**Crystals of space group I2_12_12_1 that contain selenium compared by band gap, lattice parameter b and lattice parameter a**

For 12 crystals of space group I2_12_12_1 that contain selenium, the table gives band gap, lattice parameter b and lattice parameter a. The values come from r2SCAN calculations that I run in VASP. Unlike the other columns, the mean atomic mass follows directly from the formula.

| crystal | band gap (eV) | mean atomic mass (u) | b (Å) | a (Å) |
|---|---|---|---|---|
| PtSeS | 0.00 | 102.04 | 5.46 | 5.0176 |
| InCuSeS | 0.22 | 72.35 | 5.66 | 5.6532 |
| InAgTeSe | 0.44 | 107.32 | 6.40 | 6.2883 |
| InAgSeS | 0.62 | 83.43 | 6.09 | 5.9264 |
| GaAgSeS | 1.22 | 72.16 | 5.98 | 5.7580 |
| Cd2SeS | 1.24 | 83.96 | 6.01 | 6.0105 |
| TiSeS | 1.31 | 52.97 | 5.73 | 5.6463 |
| AlAgTeSe | 1.60 | 85.36 | 6.30 | 6.1085 |
| CuBSeS | 1.85 | 46.35 | 5.24 | 5.0348 |
| SnSeS | 2.01 | 76.58 | 6.10 | 5.9224 |
| AlAgSeS | 2.08 | 61.47 | 5.95 | 5.7573 |
| GeSeS | 2.23 | 61.22 | 5.92 | 5.7071 |

As a rule, though not a strict one, a crystal with a larger lattice parameter a also has a larger lattice parameter b. Compare Cd2SeS with SnSeS. The lattice parameter a is 6.0105 Å for Cd2SeS and 5.9224 Å for SnSeS. The lattice parameter b is 6.01 Å and 6.10 Å. So Cd2SeS has the larger lattice parameter a and yet the smaller lattice parameter b. These calculations do not show whether all of these crystals can be made, and some of them exist only on paper.